Here are 12 crystals that contain nitrogen. The columns show elastic constant C11, elastic constant C12, shear modulus and volume per atom. These are calculated values. The method is MACE-MPA-0, and the program is MACE.

<table>
<tr><th>crystal</th><th>structure</th><th>C11 (GPa)</th><th>C12 (GPa)</th><th>shear modulus (GPa)</th><th>volume per atom (Å³)</th></tr>
<tr><td>Nb4MoCN4</td><td>P3m1</td><td>566.38</td><td>267.92</td><td>135.25</td><td>10.888</td></tr>
<tr><td>Nb2VCN2</td><td>P-3m1</td><td>444.65</td><td>202.41</td><td>132.86</td><td>10.320</td></tr>
<tr><td>ZrHf5N6</td><td>P4/mmm</td><td>436.64</td><td>226.59</td><td>127.05</td><td>11.749</td></tr>
<tr><td>Hf2V3N5</td><td>R-3m</td><td>387.50</td><td>167.84</td><td>119.26</td><td>9.927</td></tr>
<tr><td>YSc2GaN4</td><td>I4/mmm</td><td>307.54</td><td>88.65</td><td>112.45</td><td>11.935</td></tr>
<tr><td>YAlN2</td><td>P4/mmm</td><td>343.33</td><td>68.71</td><td>111.40</td><td>12.304</td></tr>
<tr><td>YSc2In2N5</td><td>R3m</td><td>324.39</td><td>98.89</td><td>105.48</td><td>12.718</td></tr>
<tr><td>TiNb2CN2</td><td>I4/mmm</td><td>476.29</td><td>297.35</td><td>95.82</td><td>10.662</td></tr>
<tr><td>CrMoN2</td><td>R-3m</td><td>378.90</td><td>172.38</td><td>87.94</td><td>9.627</td></tr>
<tr><td>In3BN4</td><td>P-43m</td><td>224.19</td><td>132.14</td><td>64.26</td><td>12.598</td></tr>
<tr><td>Al5GaP3N3</td><td>P3m1</td><td>166.84</td><td>75.53</td><td>52.08</td><td>15.168</td></tr>
<tr><td>Sr6GaN5</td><td>P6_3/mcm</td><td>107.63</td><td>46.39</td><td>26.79</td><td>21.266</td></tr>
</table>

Sr6GaN5 has the largest volume per atom in the table, at 21.266 Å³. CrMoN2 has the smallest, at 9.627 Å³. The volume per atom and the elastic constant C11 tend to move in opposite directions. A larger volume per atom usually comes with a lower elastic constant C11. Nb4MoCN4 and CrMoN2 break this trend. Nb4MoCN4 has the larger volume per atom of the two, 10.888 Å³ against 9.627 Å³. Yet its elastic constant C11 is higher: 566.38 GPa against 378.90 GPa. TiNb2CN2 and Hf2V3N5 likewise go against the tendency. The volume per atom of TiNb2CN2 is 10.662 Å³, and that of Hf2V3N5 is 9.927 Å³. The larger volume per atom belongs to TiNb2CN2. Even so, TiNb2CN2 has the higher elastic constant C11. Its value is 476.29 GPa, compared with 387.50 GPa for Hf2V3N5. Averages help here. The 3 crystals that contain gallium reach a mean volume per atom of 16.123 Å³. The rest give a mean of 11.199 Å³.

A calculated result says nothing about synthesis. Some of these crystals have only been predicted.